**Calculated ionisation energy, minimum direct gap and electron affinity: films that contain silicon**

Calculated ionisation energy, minimum direct gap and electron affinity are given here for 10 films that contain silicon. The method is revPBE, and the program is SIESTA. Before these calculations, all structures were relaxed with PBE.

| crystal | crystal structure | film | ionisation energy (eV) | minimum direct gap (eV) | electron affinity (eV) |
|---|---|---|---|---|---|
| TiSiO4(110) | I4_1md | 4.4 Å | 7.750 | 3.4 | 4.436 |
| Ti2SiTe6(010) | C2/m | 3.6 Å | 4.907 | 0.5 | 4.431 |
| CaAl2SiPb(11-20) | P3m1 | 8.7 Å | 3.336 | 0.4 | 3.104 |
| SiGeO4(100) | Cmmm | 6.1 Å | 7.972 | 3.0 | 4.955 |
| ZnSiO3(100) | C2/m | 10.0 Å | 6.234 | 1.7 | 4.535 |
| BaAl2Si2(010) | Pnma | 8.5 Å | 3.260 | 0.6 | 2.789 |
| Si2GeC(11-20) | R3m | 3.5 Å | 4.615 | 0.9 | 4.057 |
| SiC(110) | zinc blende | 7.7 Å, H-capped | 5.073 | 2.3 | 2.920 |
| SiGeN2O(100) | P2_1 | 9.7 Å | 6.592 | 3.0 | 3.740 |
| SiGe3(11-20) | P3m1 | 8.0 Å, H-capped | 4.650 | 1.8 | 3.062 |

In most pairs of crystals, the one with the higher ionisation energy also has the larger electron affinity. Compare SiC(110) with Si2GeC(11-20). The ionisation energy of SiC(110) is higher: 5.073 eV against 4.615 eV. The electron affinity of SiC(110) is smaller: 2.920 eV against 4.057 eV. The electron affinity ranges from 2.789 eV for BaAl2Si2(010) to 4.955 eV for SiGeO4(100).